Calculated values of longitudinal speed of sound and minimum direct gap for 9 crystals that contain phosphorus follow. Method: PBEsol. Program: unnamed code.

\begin{tabular}{lrrr}
\hline
crystal & structure & longitudinal speed of sound (km/s) & minimum direct gap (eV) \\
\hline
AuP2 & P2\_1/c & 3.80 & 0.4 \\
GaIn5P6 & P3m1 & 4.92 & 0.4 \\
GaIn6P7 & R3 & 4.94 & 0.7 \\
AlIn2AsP2 & Cm & 5.06 & 0.9 \\
Cd2SiSnP4 & I-4 & 5.14 & 1.2 \\
AlInAsP & P3m1 & 5.15 & 0.8 \\
InPO4 & I4\_1/amd & 6.60 & 3.1 \\
Al6SbAsP4 & C222 & 6.61 & 1.1 \\
B4AsP3 & R3m & 10.03 & 2.7 \\
\hline
\end{tabular}

The highest longitudinal speed of sound belongs to B4AsP3, at 10.03 km/s. The lowest longitudinal speed of sound belongs to AuP2, at 3.80 km/s. A higher longitudinal speed of sound mostly goes with a larger minimum direct gap in this table. One case against the trend: for AlInAsP the longitudinal speed of sound is 5.15 km/s and the minimum direct gap is 0.8 eV, for AlIn2AsP2 the longitudinal speed of sound is 5.06 km/s and the minimum direct gap is 0.9 eV. The higher longitudinal speed of sound here comes with the smaller minimum direct gap. InPO4 and Al6SbAsP4 have nearly the same longitudinal speed of sound (6.60 km/s and 6.61 km/s) but clearly different minimum direct gap (3.1 eV and 1.1 eV).